The table below lists the mean nearest-neighbour distance and density of 8 crystals that contain tungsten, as calculated with RPBE in the unnamed plane-wave code. The column of mean atomic masses was derived from the formulas, not from the calculations.

```
crystal  structure  mean nearest-neighbour distance (Å)  mean atomic mass (u)  density (g/cm³)
TiWCN          R3m                                 2.15                  64.4           10.368
TiWBC          R3m                                 2.20                  63.6            9.714
NbW2Mo        Pmmm                                 2.78                 139.1           13.856
TiWCO          R3m                                 2.11                  64.9            9.798
TiWPC          R3m                                 2.24                  68.7            8.754
WMoN          P2/m                                 2.16                  97.9           13.211
WSiO4         Cmmm                                 1.84                  46.0            7.828
MnZnW         Ama2                                 2.42                 101.4           12.422
```

At one end of the range lies NbW2Mo, whose mean nearest-neighbour distance of 2.78 Å is the largest in the table. At the other end lies WSiO4, with 1.84 Å. As a rule, though not without exceptions, the mean nearest-neighbour distance is larger for those crystals whose mean atomic mass is higher. Exceptions do occur. For TiWCO, a mean atomic mass of 64.9 u is found together with a mean nearest-neighbour distance of 2.11 Å, and for TiWBC, a mean atomic mass of 63.6 u together with a mean nearest-neighbour distance of 2.20 Å. Thus TiWCO has the higher mean atomic mass, but its mean nearest-neighbour distance is smaller.

These calculations say nothing about whether each crystal can be made. Some of the crystals considered exist only on paper.